# Calculated band gaps for crystals of space group C2

Here are 11 crystals of space group C2 with their band gaps. The values come from LAK calculations run in VASP. The geometries used here were relaxed with PBE first. No calculation is behind the mean atomic mass. It is read off the formula.

| crystal | mean atomic mass (u) | band gap (eV) |
|---|---|---|
| Si3Ge3N8 | 29.59 | 3.70 |
| Sc2Al2GaInN6 | 34.37 | 2.46 |
| AlGa2P3O12 | 25.07 | 5.27 |
| YScTaNbO8 | 44.64 | 4.04 |
| TaNbN2 | 75.47 | 0.74 |
| Te2Se | 111.39 | 0.66 |
| SiGeO4 | 27.45 | 5.22 |
| SnO2 | 50.24 | 2.74 |
| LuYTa2O8 | 62.81 | 4.78 |
| Zr2HfCN2 | 66.83 | 0.00 |
| LuYSi2O7 | 39.28 | 5.22 |

Of all the crystals here, Zr2HfCN2 has the smallest band gap, 0.00 eV, and AlGa2P3O12 the largest, 5.27 eV. On the whole, mean atomic mass goes down as band gap goes up: where the band gap is larger, the mean atomic mass tends to be lower. LuYTa2O8 and Sc2Al2GaInN6 go against this. LuYTa2O8 has the larger band gap of the two (4.78 eV against 2.46 eV), yet its mean atomic mass is higher: 62.81 u against 34.37 u. Splitting the table: 6 crystals contain oxygen, and their mean band gap is 4.54 eV, against 1.51 eV for the remaining ones.